The following table gives the net spin moment per atom, energy above the bulk and band gap for 7 single layers. Every entry is the result of a PBE+D3(BJ) calculation performed with GPAW.

| crystal | net moment per atom (μB) | energy above the bulk (J/m²) | band gap (eV) |
|---|---|---|---|
| CrI2 | 1.333 | 0.279 | 0.194 |
| Mn3CrO8 | 0.917 | 0.270 | 0.000 |
| NiBrCl | 0.667 | 0.248 | 0.913 |
| V2AsPS6 | 0.400 | 0.390 | 0.000 |
| NbVAs2Br2 | 0.181 | 0.566 | 0.000 |
| ZrVSe2S2 | 0.181 | 0.527 | 0.000 |
| VPtTe2Se2 | 0.144 | 0.625 | 0.000 |

I find that energy above the bulk and net spin moment per atom tend to move in opposite directions: where the energy above the bulk is higher, the net spin moment per atom is usually smaller. A counterexample: CrI2 (energy above the bulk 0.279 J/m², net spin moment per atom 1.333 μB) and NiBrCl (energy above the bulk 0.248 J/m², net spin moment per atom 0.667 μB). The energy above the bulk of CrI2 is higher, yet its net spin moment per atom is larger. Of the crystals in the table, VPtTe2Se2 has the highest energy above the bulk, 0.625 J/m², and NiBrCl the lowest, 0.248 J/m². I have separated the 4 crystals that contain vanadium from the rest. Their mean energy above the bulk is 0.527 J/m², against 0.266 J/m² for the others.